Listed below are the mean nearest-neighbour distance and surface energy of 14 films with (100) faces, as obtained from calculations at the SevenNet-0 level with SevenNet.

```
crystal          crystal structure    film  mean nearest-neighbour distance (Å)  surface energy (J/m²)
Ti2Mo2CN(100)                 Imm2   6.3 Å                               2.0278                  1.891
TaPd3(100)                  I4/mmm   3.9 Å                               2.6138                  1.504
AlGa2Sb2As(100)              I-4m2  10.7 Å                               2.6858                  0.027
CoRuSi2(100)                  P2_1  13.8 Å                               2.3257                  1.859
CuBiSeO(100)                P4/nmm   3.9 Å                               2.2639                  0.307
SrCu2As2(100)               I4/mmm   4.1 Å                               2.5646                  0.634
ZrCo2Si2(100)               I4/mmm   5.6 Å                               2.3499                  2.187
TiSi2(100)                    Cmcm   3.5 Å                               2.4684                  1.769
Al2NiPt(100)                Pmn2_1   8.3 Å                               2.4944                  1.456
CuSnO2(100)                   I4mm   3.8 Å                               1.9979                  0.446
TiGeO4(100)                   Cmmm  13.0 Å                               1.8663                  0.465
Co2NiSi6(100)                 Immm   5.7 Å                               2.2737                  1.012
Sc5AlN6(100)                  C2/m   9.4 Å                               2.0799                  2.194
Mo2AsP(100)                 Pmn2_1   4.9 Å                               2.4318                  1.312
```

Taken across the table, mean nearest-neighbour distance and surface energy vary without any evident pattern between them. With mean nearest-neighbour distance values of 2.0278 Å and 1.9979 Å, Ti2Mo2CN(100) and CuSnO2(100) are almost indistinguishable in this respect, whereas their surface energy values, 1.891 J/m² and 0.446 J/m², are clearly distinct. The mean nearest-neighbour distance ranges from 1.8663 Å for TiGeO4(100) to 2.6858 Å for AlGa2Sb2As(100).